### C-axis Drude plasma energy and density of states near the Fermi level of crystals of space group I4mm

Calculations with PBEsol in the unnamed plane-wave code gave c-axis Drude plasma energy and density of states near the Fermi level for 14 crystals of space group I4mm. The results are listed below. Unlike the other values, the mean atomic mass is fixed by the formula.

| crystal | mean atomic mass (u) | c-axis Drude plasma energy (eV) | DOS within 0.2 eV of the Fermi level (states/eV per atom) |
|---|---|---|---|
| TaWGe | 145.81 | 7.231 | 0.728 |
| CaZn3Ga | 61.19 | 7.129 | 0.384 |
| SrZn3Ga | 70.70 | 6.151 | 0.436 |
| TiNbVN3 | 38.96 | 5.573 | 0.618 |
| BaZn3Ga | 80.64 | 4.977 | 0.599 |
| CdIrSi3 | 77.78 | 4.290 | 0.381 |
| SrNiGe3 | 72.84 | 4.042 | 0.330 |
| HfTi2CN2 | 52.37 | 3.870 | 0.313 |
| TiAlIr | 89.02 | 3.823 | 0.852 |
| LaRhSi3 | 65.22 | 3.780 | 0.354 |
| ScIrSi3 | 64.29 | 3.603 | 0.312 |
| SnAs | 96.82 | 3.253 | 0.268 |
| BaAuSi2Ge | 92.62 | 2.297 | 0.234 |
| HfTiSnN3 | 64.51 | 2.239 | 0.361 |

The c-axis Drude plasma energy is highest for TaWGe (7.231 eV) and lowest for HfTiSnN3 (2.239 eV). Where the density of states near the Fermi level is higher, the c-axis Drude plasma energy is mostly higher too. Compare TiAlIr and CaZn3Ga. For TiAlIr, the density of states near the Fermi level is 0.852 states/eV per atom, for CaZn3Ga it is 0.384 states/eV per atom. So the density of states near the Fermi level of TiAlIr is higher. But the c-axis Drude plasma energy of TiAlIr, 3.823 eV, is lower than that of CaZn3Ga, 7.129 eV. Series with one element moving down a group: CaZn3Ga 7.129 eV, SrZn3Ga 6.151 eV, BaZn3Ga 4.977 eV. The c-axis Drude plasma energy falls at each step.